### Table of densities of states near the Fermi level for crystals of four elements

Densities of states near the Fermi level were calculated for 15 crystals of four elements with vdW-DF2 in SIESTA and are collected below. Geometry from a prior relaxation with PBE+D3(BJ). Note on mean atomic mass: derived from the formula only.

| crystal | mean atomic mass (u) | DOS within 0.2 eV of the Fermi level (states/eV per atom) |
|---|---|---|
| TiTaSe2S2 (P3m1) | 75 | 0.50 |
| TaWSe2S2 (P3m1) | 98 | 0.44 |
| VBiP2Br2 (P-6m2) | 80 | 0.54 |
| TaNbSe2S2 (P3m1) | 83 | 0.88 |
| ReWTeS3 (P3m1) | 99 | 0.44 |
| TaReTeS3 (P3m1) | 98 | 0.93 |
| TaMoSe2S2 (P3m1) | 83 | 0.45 |
| ZrVSe2S2 (Pm) | 61 | 0.46 |
| TaNbPdS6 (Cm) | 64 | 0.15 |
| AlIn3Bi2Sb2 (Fmm2) | 129 | 0.30 |
| TaReSe2S2 (P3m1) | 98 | 0.76 |
| ReMoTe2S2 (P3m1) | 100 | 0.45 |
| VInP2Br2 (P-6m2) | 65 | 0.55 |
| TaSnSe2S2 (P3m1) | 87 | 0.52 |
| NbPtTe2Se2 (P2/m) | 117 | 0.74 |

The highest density of states near the Fermi level belongs to TaReTeS3 (0.93 states/eV per atom) and the lowest to TaNbPdS6 (0.15 states/eV per atom). The table gives no clear link between density of states near the Fermi level and mean atomic mass.